The table lists the maximum gap near the Fermi level and maximum atomic spin moment of 8 point defects in crystals that contain aluminium, all calculated with PBE in GPAW 26.7.0. The structures used here come from an earlier relaxation with PBEsol.

```
crystal   crystal structure                                                                     defect  max. gap near the Fermi level (eV)  max. spin moment of an atom (μB)
AlGa2As3               Imm2                                               Al vacancy, cell of 29 atoms                                 0.8                              0.10
YAl5N6                 P3m1                                                 Pb-doped, cell of 36 atoms                                 0.8                              0.10
GaAlP2                 P3m1                                 Al vacancy (site 3 of 3), cell of 35 atoms                                 1.1                              0.21
GaAlN2                 C222  N interstitial, −1.5% biaxial strain in the (110) plane, cell of 33 atoms                                 1.3                              0.16
Ga3AlN4                P3m1         Cd-doped, +3% biaxial strain in the (0001) plane, cell of 32 atoms                                 1.7                              0.07
Al2O3                  R-3c                                           H interstitial, cell of 41 atoms                                 2.5                              0.24
Al4Bi2O9               Pbam                                               Bi vacancy, cell of 29 atoms                                 3.1                              0.29
ScAl3O6                  R3                                 Al vacancy (site 3 of 3), cell of 39 atoms                                 4.7                              0.27
```

The largest maximum atomic spin moment belongs to the Bi vacancy in Al4Bi2O9 (0.29 μB), the smallest maximum atomic spin moment to Cd-doped Ga3AlN4 (0.07 μB). There is a tendency for the maximum gap near the Fermi level to be larger in crystals whose maximum atomic spin moment is larger. The tendency does not hold for the Al vacancy in GaAlP2 and Cd-doped Ga3AlN4. The maximum atomic spin moment of the Al vacancy in GaAlP2 is larger (0.21 μB against 0.07 μB), but its maximum gap near the Fermi level is smaller (1.1 eV against 1.7 eV).